For 7 crystals of space group Fd-3m that contain oxygen, we calculated the band gap on the k-point mesh and lattice parameter a with PBE+U, using VASP. The results are collected in the table. A gap below 0.1 eV counts as zero.

| crystal | gap on the k-point mesh (eV) | a (Å) |
|---|---|---|
| Mg2Ni2OF6 | 3.5 | 9.95 |
| Mn2Ni2OF6 | 2.6 | 10.15 |
| Nb2Mn2O7 | 2.0 | 10.40 |
| Tm2Mn2O7 | 1.1 | 9.94 |
| Dy2Mn2O7 | 1.0 | 10.03 |
| Ni2Sn2O7 | 0.0 | 9.82 |
| VInO2 | 0.0 | 9.52 |

With 10.40 Å, the lattice parameter a of Nb2Mn2O7 is the largest in this table. The lattice parameter a of VInO2, 9.52 Å, is the smallest. Crystals with a larger lattice parameter a tend to have a larger band gap on the k-point mesh as well. One exception is Nb2Mn2O7, whose lattice parameter a of 10.40 Å is larger than the 9.95 Å of Mg2Ni2OF6, whilst its band gap on the k-point mesh, 2.0 eV, is smaller than 3.5 eV. Mg2Ni2OF6 and Tm2Mn2O7 have nearly the same lattice parameter a (9.95 Å and 9.94 Å), but their band gap on the k-point mesh differs clearly: 3.5 eV against 1.1 eV. Among the crystals in the table, 4 contain manganese. Their mean lattice parameter a is 10.13 Å, compared with 9.76 Å for all others.